# Computed minimum direct gap and density for crystals that contain oxygen

Listed below are the minimum direct gap and density of 6 crystals that contain oxygen. All values are calculated, with RPBE as the method and SIESTA as the program.

| crystal | minimum direct gap (eV) | density (g/cm³) |
|---|---|---|
| Hf2Sn3O10 (R-3m) | 1.32 | 8.29 |
| MgZn3GeO6 (R3m) | 0.32 | 4.89 |
| LiCoO2 (R-3m) | 0.92 | 4.79 |
| LiLaTi2O6 (I-42m) | 2.01 | 4.77 |
| RbAlO2 (Fd-3m) | 3.45 | 3.48 |
| MgO (rock salt) | 4.12 | 3.32 |

At the upper end of the range, MgO reaches a minimum direct gap of 4.12 eV. At the lower end stands MgZn3GeO6, with 0.32 eV. On the whole, density and minimum direct gap move in opposite directions across the table, although individual crystals depart from this. One departure from the trend concerns Hf2Sn3O10 and MgZn3GeO6. With a density of 8.29 g/cm³, Hf2Sn3O10 lies above MgZn3GeO6 at 4.89 g/cm³, but its minimum direct gap, 1.32 eV, is larger than that of MgZn3GeO6, 0.32 eV.